## Elastic constant C12, mean nearest-neighbour distance, formation energy and Debye temperature of crystals that contain niobium

Calculations with PET-OMat-S in UPET give the elastic constant C12, mean nearest-neighbour distance, formation energy and Debye temperature of the 16 crystals that contain niobium listed in the table below.

```json
[
  {"crystal": "NbMoN2 (P-3m1)", "C12 (GPa)": 202.3, "mean nearest-neighbour distance (Å)": 2.1995, "formation energy (eV/atom)": -0.706, "elastic Debye temperature (K)": 715.64},
  {"crystal": "HfNbRuN3 (P3m1)", "C12 (GPa)": 195.8, "mean nearest-neighbour distance (Å)": 2.1731, "formation energy (eV/atom)": -0.754, "elastic Debye temperature (K)": 485.43},
  {"crystal": "TaNb3C4 (R-3m)", "C12 (GPa)": 173.8, "mean nearest-neighbour distance (Å)": 2.2406, "formation energy (eV/atom)": -0.553, "elastic Debye temperature (K)": 612.86},
  {"crystal": "Ti2NbMoC4 (R3m)", "C12 (GPa)": 158.4, "mean nearest-neighbour distance (Å)": 2.1860, "formation energy (eV/atom)": -0.576, "elastic Debye temperature (K)": 766.83},
  {"crystal": "NbVWSi6 (I4mm)", "C12 (GPa)": 153.6, "mean nearest-neighbour distance (Å)": 2.5890, "formation energy (eV/atom)": -0.387, "elastic Debye temperature (K)": 601.55},
  {"crystal": "Hf2NbMoC4 (R3m)", "C12 (GPa)": 147.6, "mean nearest-neighbour distance (Å)": 2.2546, "formation energy (eV/atom)": -0.635, "elastic Debye temperature (K)": 591.65},
  {"crystal": "NbMo2 (P4/mmm)", "C12 (GPa)": 147.5, "mean nearest-neighbour distance (Å)": 2.7676, "formation energy (eV/atom)": -0.081, "elastic Debye temperature (K)": 382.18},
  {"crystal": "NbCo4W (P-6m2)", "C12 (GPa)": 142.9, "mean nearest-neighbour distance (Å)": 2.4677, "formation energy (eV/atom)": -0.061, "elastic Debye temperature (K)": 421.59},
  {"crystal": "Nb2Co3Ru (P6_3/mmc)", "C12 (GPa)": 137.7, "mean nearest-neighbour distance (Å)": 2.5101, "formation energy (eV/atom)": -0.162, "elastic Debye temperature (K)": 422.02},
  {"crystal": "Ti2NbRu3 (P4/mmm)", "C12 (GPa)": 123.4, "mean nearest-neighbour distance (Å)": 2.6728, "formation energy (eV/atom)": -0.560, "elastic Debye temperature (K)": 427.72},
  {"crystal": "Nb2Ge (CdI2 type)", "C12 (GPa)": 118.8, "mean nearest-neighbour distance (Å)": 2.6675, "formation energy (eV/atom)": -0.005, "elastic Debye temperature (K)": 250.23},
  {"crystal": "ZrNbSiC (R3m)", "C12 (GPa)": 105.0, "mean nearest-neighbour distance (Å)": 2.3660, "formation energy (eV/atom)": -0.578, "elastic Debye temperature (K)": 336.95},
  {"crystal": "RbNbN2 (R-3m)", "C12 (GPa)": 73.5, "mean nearest-neighbour distance (Å)": 2.3449, "formation energy (eV/atom)": -0.565, "elastic Debye temperature (K)": 490.79},
  {"crystal": "NbAl3Mo4 (P4/mmm)", "C12 (GPa)": 47.8, "mean nearest-neighbour distance (Å)": 2.6537, "formation energy (eV/atom)": -0.044, "elastic Debye temperature (K)": 404.01},
  {"crystal": "NbInCS (R3m)", "C12 (GPa)": 42.8, "mean nearest-neighbour distance (Å)": 2.3851, "formation energy (eV/atom)": -0.120, "elastic Debye temperature (K)": 348.26},
  {"crystal": "TaNbTe8 (P422)", "C12 (GPa)": 24.8, "mean nearest-neighbour distance (Å)": 2.8845, "formation energy (eV/atom)": -0.299, "elastic Debye temperature (K)": 137.62}
]
```

A higher formation energy mostly goes together with a larger mean nearest-neighbour distance in this table, although some crystals depart from this. Compare NbCo4W with Ti2NbRu3. The formation energy is −0.061 eV/atom for NbCo4W and −0.560 eV/atom for Ti2NbRu3, so that of NbCo4W is higher. Even so, the mean nearest-neighbour distance of NbCo4W, 2.4677 Å, is smaller than that of Ti2NbRu3, 2.6728 Å. Another departure concerns NbAl3Mo4 and TaNbTe8. Although NbAl3Mo4 has the higher formation energy of the two, −0.044 eV/atom as opposed to −0.299 eV/atom, it shows the smaller mean nearest-neighbour distance: 2.6537 Å against 2.8845 Å for TaNbTe8. The formation energy spans a range from −0.754 eV/atom for HfNbRuN3 up to −0.005 eV/atom for Nb2Ge. The 3 crystals that contain nitrogen have a mean formation energy of −0.675 eV/atom, the others one of −0.312 eV/atom.